Calculated density, volume per atom and minimum direct gap of crystals of four elements

This table gives density, volume per atom and minimum direct gap for 10 crystals of four elements. Calculations done in the unnamed code at the r2SCAN level.

<table>
<tr><th>crystal</th><th>structure</th><th>density (g/cm³)</th><th>volume per atom (Å³)</th><th>minimum direct gap (eV)</th></tr>
<tr><td>LuYSi2O7</td><td>C2</td><td>5.11</td><td>12.8</td><td>5.376</td></tr>
<tr><td>Sr6TeCN2</td><td>P4/mmm</td><td>4.45</td><td>25.9</td><td>0.373</td></tr>
<tr><td>KLaZr2Se6</td><td>P4/mmm</td><td>4.88</td><td>28.4</td><td>0.693</td></tr>
<tr><td>Ga3InAs2P2</td><td>P3m1</td><td>4.87</td><td>22.8</td><td>0.562</td></tr>
<tr><td>Al2In3SbP4</td><td>Cm</td><td>4.24</td><td>25.2</td><td>1.229</td></tr>
<tr><td>Li2NbSbO6</td><td>R-3</td><td>5.14</td><td>10.5</td><td>3.922</td></tr>
<tr><td>ScZnTlO4</td><td>R3m</td><td>6.83</td><td>13.2</td><td>1.422</td></tr>
<tr><td>KLaZr2O6</td><td>Pmm2</td><td>5.33</td><td>14.2</td><td>4.010</td></tr>
<tr><td>Ca2ZrSnO6</td><td>Fm-3m</td><td>4.78</td><td>13.4</td><td>4.547</td></tr>
<tr><td>GaInAg2Se4</td><td>I-4</td><td>5.62</td><td>26.5</td><td>0.616</td></tr>
</table>

LuYSi2O7 has the largest minimum direct gap in the table, 5.376 eV. Sr6TeCN2 has the smallest, 0.373 eV. Trend: larger volume per atom, smaller minimum direct gap. It holds for most rows, not all.

One case that does not fit: KLaZr2Se6 against Sr6TeCN2. The volume per atom of KLaZr2Se6 is larger (28.4 Å³ against 25.9 Å³). Its minimum direct gap is larger (0.693 eV against 0.373 eV). KLaZr2O6 and ScZnTlO4 are another exception. KLaZr2O6 has the larger volume per atom (14.2 Å³ against 13.2 Å³), but its minimum direct gap is larger (4.010 eV against 1.422 eV). 5 crystals contain oxygen. Their mean minimum direct gap is 3.855 eV. The others average 0.695 eV. ScZnTlO4 and Ca2ZrSnO6 barely differ in volume per atom (13.2 Å³, 13.4 Å³). In minimum direct gap they are well apart (1.422 eV, 4.547 eV). These calculations do not show whether all of these crystals can be made. Some exist only on paper.